The table lists the density and volume per atom of 12 crystals that contain zinc, calculated with SevenNet-l3i5+D3(BJ) in SevenNet 0.13.0. The mean atomic mass is determined by the formula and is independent of the calculations. The results say nothing about whether all of these crystals can be produced, and some are purely hypothetical.

| crystal | structure | density (g/cm³) | volume per atom (Å³) | mean atomic mass (u) |
|---|---|---|---|---|
| MgZn2Hg2Te3S2 | Pm | 5.966 | 27.921 | 100.3 |
| MgZn3Te4 | P3m1 | 5.133 | 29.557 | 91.4 |
| CdZnS2 | P3m1 | 4.511 | 22.264 | 60.5 |
| Cu2ZnSnS4 | I-42m | 4.673 | 19.518 | 54.9 |
| Zn3CdO4 | P3m1 | 5.862 | 13.191 | 46.6 |
| Mg2Zn2SeS3 | P3m1 | 3.385 | 21.737 | 44.3 |
| NaZnP | P4/nmm | 3.653 | 18.083 | 39.8 |
| MgZn5O6 | P31m | 5.109 | 12.112 | 37.3 |
| MgZn3O4 | Pm-3m | 6.010 | 9.824 | 35.6 |
| MgZn2O3 | Cmc2_1 | 4.655 | 12.071 | 33.8 |
| ZnSiO3 | Cm | 4.692 | 10.012 | 28.3 |
| Mg2ZnO3 | P-3m1 | 4.711 | 9.516 | 27.0 |

The volume per atom ranges from 9.516 Å³ for Mg2ZnO3 to 29.557 Å³ for MgZn3Te4. In most pairs of crystals, the one whose mean atomic mass is higher also has the larger volume per atom. Take MgZn2Hg2Te3S2 and MgZn3Te4. The mean atomic mass of MgZn2Hg2Te3S2 is higher, 100.3 u against 91.4 u, but its volume per atom, 27.921 Å³, is smaller than that of MgZn3Te4, 29.557 Å³.